Results for point defects in crystals that contain gallium: calculated distance to the site's neighbours and substitution energy

The 9 point defects in crystals that contain gallium considered here were each calculated with rev-vdW-DF2, using VASP 6.6.1, and their distance to the site's neighbours and substitution energy are collected in the table.

| crystal | crystal structure | defect | mean distance to neighbours (Å) | substitution energy (eV) |
|---|---|---|---|---|
| Ga3InSe4 | P3m1 | Bi-doped, cell of 32 atoms | 2.7204 | 1.91 |
| Ga3InS4 | P3m1 | As-doped, cell of 32 atoms | 2.4119 | 1.85 |
| GaTe | P-6m2 | Br-doped, cell of 32 atoms | 2.7446 | 0.09 |
| GaInSe2 | P3m1 | Br-doped, cell of 32 atoms | 2.8244 | 0.32 |
| Ga2TeSe | R3m | Bi-doped, −1.2% biaxial strain in the (0001) plane, cell of 28 atoms | 2.7095 | 1.60 |
| GaIn3Se4 | P3m1 | Hg-doped, cell of 32 atoms | 2.7293 | 0.96 |
| GaGe2SbTe5 | P3m1 | Hg-doped, cell of 36 atoms | 3.0981 | 0.37 |
| GaSe | P-6m2 | W-doped, cell of 32 atoms | 2.4446 | 3.87 |
| GaS | P6_3/mmc | Se-doped, cell of 32 atoms | 2.4519 | 0.41 |

With a distance to the site's neighbours of 3.0981 Å, Hg-doped GaGe2SbTe5 stands at the top of the set. As-doped Ga3InS4 stands at the bottom, with 2.4119 Å. The data suggest an inverse tendency: where the distance to the site's neighbours is larger, the substitution energy is usually lower.

An exception is Bi-doped Ga3InSe4. Its distance to the site's neighbours (2.7204 Å) is larger than that of Se-doped GaS (2.4519 Å), yet its substitution energy, 1.91 eV, is higher than the 0.41 eV of Se-doped GaS. The tendency is also not borne out by Hg-doped GaGe2SbTe5 and Br-doped GaTe. In this case the crystal with the larger distance to the site's neighbours, Hg-doped GaGe2SbTe5 at 3.0981 Å versus 2.7446 Å, has the higher substitution energy, 0.37 eV against 0.09 eV. The defects are neutral, and their energies refer to atoms exchanged with the pure elements.